**The maximum atomic spin moment and work function of films that contain iron, calculated**

Calculated values of maximum atomic spin moment and work function follow for 8 films that contain iron. Method: WC. Program: GPAW. Crystal structures were relaxed with PBE before these calculations.

```
crystal         crystal structure                     film  max. spin moment of an atom (μB)  work function (eV)
FeSb2(010)                   Pnnm                   16.3 Å                             2.000               4.696
FeNi2Ru(101)                    –   8 Å, Ru at the surface                             2.643               5.283
Fe3Ni(111)             Cu3Au type                    8.3 Å                             2.699               4.914
Fe2TeSe(11-20)              P-6m2                    8.0 Å                             2.717               4.897
FeNi(101)                       –   8 Å, Fe at the surface                             2.779               4.988
FeNiCu3(001)                    –  11 Å, Fe at the surface                             2.839               4.092
Fe2O3(0001)                  R-3c                    8.9 Å                             3.346               3.365
Mn2Fe3(001)                     –   7 Å, Mn at the surface                             3.402               3.893
```

Of the crystals listed, Mn2Fe3(001) has the largest maximum atomic spin moment (3.402 μB). The smallest belongs to FeSb2(010) (2.000 μB). Broadly, as the maximum atomic spin moment rises here, the work function falls. FeNi(101) goes against this. Its maximum atomic spin moment is larger than that of FeSb2(010) (2.779 μB against 2.000 μB), yet its work function is larger (4.988 eV against 4.696 eV).